# The work function and energy above the bulk of some sheets that contain tantalum

We calculated the work function and energy above the bulk of 10 sheets that contain tantalum with rev-vdW-DF2. The calculations were run in VASP 6.6.1. The results are in the table.

| crystal | form | work function (eV) | energy above the bulk (J/m²) |
|---|---|---|---|
| TaMoO4 | single layer | 7.5 | 0.30 |
| TaNbPdS6 | single layer | 5.8 | 0.38 |
| TaS2 | 3 layers | 6.2 | 0.38 |
| TaCrTe4 | single layer | 4.8 | 0.39 |
| HfTaTe4 | 4 layers | 4.7 | 0.39 |
| TaMoS4 | single layer | 6.1 | 0.41 |
| HfTaTe2S2 | 2 layers | 4.8 | 0.42 |
| TaMoSe4 | single layer | 5.6 | 0.42 |
| TaTe2 | single layer | 5.0 | 0.47 |
| Ta2Te | 2 layers | 4.0 | 0.51 |

The work function and the energy above the bulk tend to move in opposite directions. A crystal with a larger work function usually has a lower energy above the bulk. An exception is TaMoSe4. Its work function is larger than that of HfTaTe4, at 5.6 eV against 4.7 eV. Its energy above the bulk is higher, though, at 0.42 J/m² against 0.39 J/m². Of all the crystals, Ta2Te has the highest energy above the bulk (0.51 J/m²). TaMoO4 has the lowest energy above the bulk (0.30 J/m²).